The table lists mean nearest-neighbour distance and band gap for 10 crystals of space group Pc, calculated with PBE in GPAW. Mean atomic masses come from the chemical formulas, not from the calculations.

```json
[
  {"crystal": "Zn2SiSnN4", "mean atomic mass (u)": 42, "mean nearest-neighbour distance (Å)": 1.902, "band gap (eV)": 1.22},
  {"crystal": "CsRbCl8", "mean atomic mass (u)": 50, "mean nearest-neighbour distance (Å)": 2.487, "band gap (eV)": 2.47},
  {"crystal": "Ru2SnSeS2", "mean atomic mass (u)": 77, "mean nearest-neighbour distance (Å)": 2.385, "band gap (eV)": 0.00},
  {"crystal": "HfNbO4", "mean atomic mass (u)": 56, "mean nearest-neighbour distance (Å)": 2.068, "band gap (eV)": 0.00},
  {"crystal": "ZrHfSe4", "mean atomic mass (u)": 98, "mean nearest-neighbour distance (Å)": 2.657, "band gap (eV)": 0.70},
  {"crystal": "Ta2AsP", "mean atomic mass (u)": 117, "mean nearest-neighbour distance (Å)": 2.564, "band gap (eV)": 0.00},
  {"crystal": "TaNbP2", "mean atomic mass (u)": 84, "mean nearest-neighbour distance (Å)": 2.536, "band gap (eV)": 0.00},
  {"crystal": "CsRbBr8", "mean atomic mass (u)": 86, "mean nearest-neighbour distance (Å)": 2.761, "band gap (eV)": 2.06},
  {"crystal": "GaAgSeS", "mean atomic mass (u)": 72, "mean nearest-neighbour distance (Å)": 2.421, "band gap (eV)": 0.44},
  {"crystal": "CsRbI8", "mean atomic mass (u)": 123, "mean nearest-neighbour distance (Å)": 3.112, "band gap (eV)": 1.75}
]
```

The mean nearest-neighbour distance ranges from 1.902 Å for Zn2SiSnN4 to 3.112 Å for CsRbI8. On the whole, the mean atomic mass is higher for crystals whose mean nearest-neighbour distance is larger. An exception: CsRbCl8 has a larger mean nearest-neighbour distance than Ru2SnSeS2 (2.487 Å against 2.385 Å), yet its mean atomic mass is lower (50 u against 77 u). The mean nearest-neighbour distance increases at each step down the group: CsRbCl8 2.487 Å, CsRbBr8 2.761 Å, CsRbI8 3.112 Å.